Table below has 8 crystals of space group Imm2. Columns: mean nearest-neighbour distance and density of states near the Fermi level. All values calculated with LDA in GPAW.

| crystal | mean nearest-neighbour distance (Å) | DOS within 0.2 eV of the Fermi level (states/eV per atom) |
|---|---|---|
| SrCaCuO3 | 2.0582 | 0.11 |
| HfTaNbC3 | 2.2177 | 0.29 |
| CoNiRuSi6 | 2.3068 | 0.34 |
| Si3GeSn2 | 2.4542 | 0.08 |
| AlNiCu | 2.4558 | 0.45 |
| NbMoAs2 | 2.5443 | 0.49 |
| AlCuPt | 2.5861 | 0.28 |
| GeSn5Pb4 | 2.7850 | 0.16 |

Density of states near the Fermi level runs from 0.08 states/eV per atom for Si3GeSn2 up to 0.49 states/eV per atom for NbMoAs2. Density of states near the Fermi level and mean nearest-neighbour distance do not follow each other here in any clear way.